Work function and surface energy for a set of films that contain scandium

Calculated work function and surface energy are given for 13 films that contain scandium, using PBEsol as implemented in GPAW 26.7.0.

```json
[
  {"crystal": "YSc2N3(10-10)", "crystal structure": "P-3m1", "film": "8.5 Å", "work function (eV)": 3.660, "surface energy (J/m²)": 3.2},
  {"crystal": "ScRu(110)", "crystal structure": "CsCl type", "film": "6.7 Å", "work function (eV)": 4.299, "surface energy (J/m²)": 2.1},
  {"crystal": "ScNbSi4(110)", "crystal structure": "F222", "film": "4.2 Å", "work function (eV)": 3.701, "surface energy (J/m²)": 1.7},
  {"crystal": "Sc2Ni2Sn(100)", "crystal structure": "P4/mbm", "film": "3.5 Å", "work function (eV)": 3.293, "surface energy (J/m²)": 1.6},
  {"crystal": "ScTaAlGa(110)", "crystal structure": "Pmm2", "film": "9.4 Å", "work function (eV)": 4.371, "surface energy (J/m²)": 1.6},
  {"crystal": "ScAlAg2(110)", "crystal structure": "Heusler", "film": "9.2 Å", "work function (eV)": 4.071, "surface energy (J/m²)": 1.4},
  {"crystal": "Sc2ZnPt(110)", "crystal structure": "Heusler", "film": "9.3 Å", "work function (eV)": 3.713, "surface energy (J/m²)": 1.4},
  {"crystal": "YSc(11-20)", "crystal structure": "WC type", "film": "3.4 Å", "work function (eV)": 2.844, "surface energy (J/m²)": 1.3},
  {"crystal": "MgScGe2(010)", "crystal structure": "Amm2", "film": "6.1 Å", "work function (eV)": 4.069, "surface energy (J/m²)": 1.2},
  {"crystal": "MgSc(110)", "crystal structure": "CsCl type", "film": "7.6 Å", "work function (eV)": 3.882, "surface energy (J/m²)": 1.2},
  {"crystal": "Li2ScAg2(110)", "crystal structure": "C2/m", "film": "3.5 Å", "work function (eV)": 2.819, "surface energy (J/m²)": 1.0},
  {"crystal": "ScCu2PS2(100)", "crystal structure": "I4/mmm", "film": "3.7 Å", "work function (eV)": 5.796, "surface energy (J/m²)": 0.8},
  {"crystal": "ScSe(001)", "crystal structure": "rock salt", "film": "5.4 Å", "work function (eV)": 3.468, "surface energy (J/m²)": 0.4}
]
```

In this set, surface energy and work function appear unrelated. With 3.2 J/m², the surface energy of YSc2N3(10-10) is the highest in the set. At the other end, ScSe(001) has 0.4 J/m².